### Computed formation energy and maximum atomic spin moment for crystals of three elements

Below are calculated values for 10 crystals of three elements. The table gives the formation energy and maximum atomic spin moment, computed with PBE+U in VASP 6.6.1.

| crystal | structure | formation energy (eV/atom) | max. spin moment of an atom (μB) |
|---|---|---|---|
| V2AgF7 | C2/c | −2.83 | 1.91 |
| BaCr2O5 | C2/m | −2.35 | 2.92 |
| V9Ag2O19 | C2/m | −2.21 | 1.24 |
| Ba2Fe3O5 | P2/m | −2.07 | 3.69 |
| K6Mn7O14 | R-3 | −1.91 | 3.95 |
| CdFe2O4 | I4_1/amd | −1.63 | 4.29 |
| K6Ni2O5 | C2/m | −1.29 | 1.60 |
| GdGaRh | Pnma | −0.83 | 6.92 |
| Eu6Ga4Pt13 | Im-3m | −0.82 | 6.69 |
| Gd5Zn4Ir2 | Pbam | −0.48 | 7.04 |

Crystals with a higher formation energy mostly have a larger maximum atomic spin moment as well. An exception to the trend: K6Ni2O5 has a higher formation energy than Ba2Fe3O5 (−1.29 eV/atom against −2.07 eV/atom), but a smaller maximum atomic spin moment (1.60 μB against 3.69 μB). Of the crystals in the table, 6 contain oxygen. They average 2.95 μB in maximum atomic spin moment. The remaining crystals average 5.64 μB. The maximum atomic spin moment is largest for Gd5Zn4Ir2 (7.04 μB) and smallest for V9Ag2O19 (1.24 μB).